**Computed work function and surface energy for films with (11-20) faces**

For 9 films with (11-20) faces, the work function and surface energy were calculated with r2SCAN using GPAW 26.7.0 and are given below.

```
crystal         crystal structure    film  work function (eV)  surface energy (J/m²)
In2TeSe(11-20)               R-3m   8.5 Å                4.36                    0.3
SnC(11-20)                   R-3m   3.5 Å                3.67                    0.6
CrCuS2(11-20)                 R3m   5.2 Å                5.28                    0.8
GePbC(11-20)                P-3m1   5.8 Å                4.70                    0.9
AlP(11-20)              NiAs type  10.7 Å                5.71                    0.9
SrAlSi(11-20)               P-6m2   4.2 Å                3.43                    1.0
NiSb(11-20)             NiAs type   7.8 Å                4.82                    1.0
Al2Cu(11-20)            CdI2 type   7.1 Å                4.31                    1.2
Al3NiPt(11-20)               P3m1   4.1 Å                4.73                    1.7
```

The surface energy does not follow the work function in any clear way here. A similar work function does not imply a similar surface energy: NiSb(11-20) and Al3NiPt(11-20) have 4.82 eV and 4.73 eV in the first, but 1.0 J/m² and 1.7 J/m² in the second.